VASP calculations at the optB88-vdW level provide the Fermi velocity and degree of spin polarisation near the Fermi level listed here for 11 crystals of three elements. Structures used here come from an earlier relaxation with PBEsol.

```
crystal	mean Fermi velocity (×10⁵ m/s)	degree of spin polarisation (%)
MnBe2Co (Heusler)	4.610	23
TaMnB2 (Amm2)	3.034	35
CrFeAs2 (P-3m1)	3.582	38
CrFeBi2 (P-3m1)	2.638	43
VAlN2 (P-4m2)	1.664	51
CrFeSb2 (P-3m1)	3.174	51
AlRuN2 (P-4m2)	2.427	56
CoCuAg2 (P2/m)	2.948	66
CoNi2Pt (P2/m)	2.618	68
CoNi2Cu (P2/m)	2.370	71
CoNi2Pd (P2/m)	2.484	78
```

In most cases, the crystals whose Fermi velocity is higher have a lower degree of spin polarisation near the Fermi level. One exception is CoNi2Pt: its Fermi velocity is higher than that of VAlN2 (2.618 ×10⁵ m/s against 1.664 ×10⁵ m/s), yet its degree of spin polarisation near the Fermi level is higher (68 % against 51 %). Close in Fermi velocity (2.638 ×10⁵ m/s and 2.618 ×10⁵ m/s), CrFeBi2 and CoNi2Pt are clearly apart in degree of spin polarisation near the Fermi level (43 % and 68 %). The highest degree of spin polarisation near the Fermi level in the table belongs to CoNi2Pd (78 %), the lowest to MnBe2Co (23 %).